Calculations with LDA in CP2K 2026.2 provided the formation energy, mean nearest-neighbour distance and density of the 13 crystals that contain cadmium in the table. Values of the mean atomic mass were obtained from the formula, not from the calculations.

```
crystal            formation energy (eV/atom)  mean atomic mass (u)  mean nearest-neighbour distance (Å)  density (g/cm³)
Al2CdS4 (spinel)                        -1.13                  42.1                                 2.42             3.70
KCdHCO3 (P-6m2)                         -1.38                  30.4                                 1.64             3.98
KCdSb (P6_3mc)                          -0.30                  91.1                                 2.98             4.13
RbYCdN2 (P-4m2)                         -0.57                  63.0                                 2.44             4.72
V2ZnCdO7 (C2)                           -2.19                  35.6                                 1.77             4.72
MgZn2CdSe4 (Cm)                         -0.75                  72.9                                 2.46             5.01
Cd4TeSeS2 (Pm)                          -0.54                  90.0                                 2.56             5.49
Cd3HgS4 (P-4m2)                         -0.57                  83.3                                 2.51             5.64
Cd6Te2Se3S (P3m1)                       -0.47                  99.9                                 2.62             5.73
Cd2HgS3 (Imm2)                          -0.54                  86.9                                 2.51             5.89
ZnCdTe2 (Pmc2_1)                        -0.38                 108.2                                 2.65             5.93
Zn5CdSb4 (P-42m)                         0.20                  92.6                                 2.68             6.24
Cd6As3P (R-3m)                           0.17                  93.0                                 2.67             6.32
```

A higher density is mostly accompanied by a higher mean atomic mass in this table. An exception is MgZn2CdSe4: its density is higher than that of KCdSb (5.01 g/cm³ against 4.13 g/cm³), yet its mean atomic mass is lower (72.9 u against 91.1 u). The heavier atoms of KCdSb do not make it denser than MgZn2CdSe4, because its volume per atom of 36.601 Å³ is sufficiently larger than the 24.183 Å³ of MgZn2CdSe4. LDA commonly underestimates volumes by a small amount, which raises the calculated densities slightly.